## Computed band gap, net spin moment per atom and mean nearest-neighbour distance for crystals of space group Pmm2 that contain oxygen

Using VASP 6.6.1 at the rev-vdW-DF2 level, we calculated the band gap, net spin moment per atom and mean nearest-neighbour distance of 6 crystals of space group Pmm2 that contain oxygen. The table summarizes the results.

```
crystal     band gap (eV)  net moment per atom (μB)  mean nearest-neighbour distance (Å)
VCrCl2O2             0.00                      0.83                                2.088
Cr4Se3Cl4O           0.00                      1.00                                2.328
Cr4S3I4O             0.00                      1.00                                2.417
AlCoBi2O6            0.17                      0.40                                1.931
AlCoSb2O6            0.24                      0.40                                1.906
AlCoAs2O6            0.36                      0.40                                1.865
```

Going down the group for the varied element, the band gap decreases at every step (AlCoAs2O6 0.36 eV, AlCoSb2O6 0.24 eV, AlCoBi2O6 0.17 eV). Crystals with a larger mean nearest-neighbour distance tend to have a smaller band gap. For the 3 crystals that contain chromium, the band gap averages 0.00 eV, compared with 0.26 eV for the rest.